For 9 crystals that contain bromine, the band gap and effective electron mass were calculated with LAK in VASP. The results follow. Relaxation of the structures was done separately, with PBEsol, before the present calculations.

```
crystal      structure  band gap (eV)  electron mass (mₑ)
Cs3I2Br         P4/mmm           4.48               0.497
MnInBr3            R3m           2.17               0.660
Cs2CdPbBr6       Fm-3m           2.60               0.291
CaH12Br2O6        P321           4.68               0.405
Li6HS2Br            C2           3.90               0.531
Cs2Pb2I3Br3       Cmmm           1.92               0.190
Cs6Br4O           R-3c           2.19               0.397
Tl2Ge2I3Br3         Cm           0.53               0.101
CsSnI2Br        P4/mmm           0.35               0.067
```

No crystal in the table exceeds the effective electron mass of MnInBr3, which is 0.660 mₑ. None falls below that of CsSnI2Br, which is 0.067 mₑ. A larger band gap generally goes with a larger effective electron mass. CaH12Br2O6 and MnInBr3 depart from this. CaH12Br2O6 has the larger band gap (4.68 eV against 2.17 eV), yet its effective electron mass is smaller (0.405 mₑ against 0.660 mₑ).